### The ionisation energy, band gap and mean nearest-neighbour distance of films that contain oxygen

For 15 films that contain oxygen, the ionisation energy, band gap and mean nearest-neighbour distance come from calculations with WC in SIESTA 5.4.2. The table collects them.

| crystal | crystal structure | film | ionisation energy (eV) | band gap (eV) | mean nearest-neighbour distance (Å) |
|---|---|---|---|---|---|
| Sr2SnO4(110) | Cmce | 10.4 Å | 4.9 | 2.0 | 2.1604 |
| Y2O3(0001) | – | 10 Å, Y at the surface | 3.6 | 3.1 | 2.1586 |
| MgO(001) | – | 10 Å, Mg at the surface | 5.1 | 4.0 | 2.1076 |
| Mg3ZnSn2O6(100) | – | 13 Å, Sn at the surface | 4.8 | 1.7 | 2.0980 |
| In2O3(0001) | R-3c | 7.3 Å | 7.2 | 1.7 | 2.0874 |
| Mg3Ge2O5(001) | – | 10 Å, Ge at the surface | 5.0 | 2.0 | 2.0760 |
| Y3AlO6(0001) | – | 10 Å, Al at the surface | 6.4 | 4.1 | 2.0497 |
| YScO3(010) | P2_1/m | 3.7 Å | 5.0 | 3.7 | 2.0464 |
| ZnO(10-10) | – | 11 Å, Zn at the surface | 6.0 | 1.1 | 1.9322 |
| HfTiO4(100) | I-4m2 | 5.9 Å | 6.5 | 2.5 | 1.8900 |
| SnSiO4(010) | Cmmm | 12.9 Å | 7.4 | 1.2 | 1.8605 |
| YVO4(110) | I4_1/amd | 7.5 Å | 7.3 | 2.7 | 1.8067 |
| CrO2(001) | P4_2/mnm | 5.8 Å | 6.1 | 0.6 | 1.7564 |
| PbCO3(010) | Pnma | 7.7 Å | 6.6 | 3.3 | 1.5343 |
| CO2(001) | P4_12_12 | 9.9 Å | 8.8 | 5.2 | 1.3478 |

At the top of the range in mean nearest-neighbour distance is Sr2SnO4(110), with 2.1604 Å. At the bottom is CO2(001), with 1.3478 Å. In general, a larger mean nearest-neighbour distance goes with a lower ionisation energy. In2O3(0001) and ZnO(10-10) go against this. In2O3(0001) has a larger mean nearest-neighbour distance (2.0874 Å against 1.9322 Å), yet its ionisation energy is higher (7.2 eV against 6.0 eV). A similar mean nearest-neighbour distance does not mean a similar ionisation energy. Mg3ZnSn2O6(100) has 2.0980 Å and In2O3(0001) has 2.0874 Å, but their ionisation energies are 4.8 eV and 7.2 eV.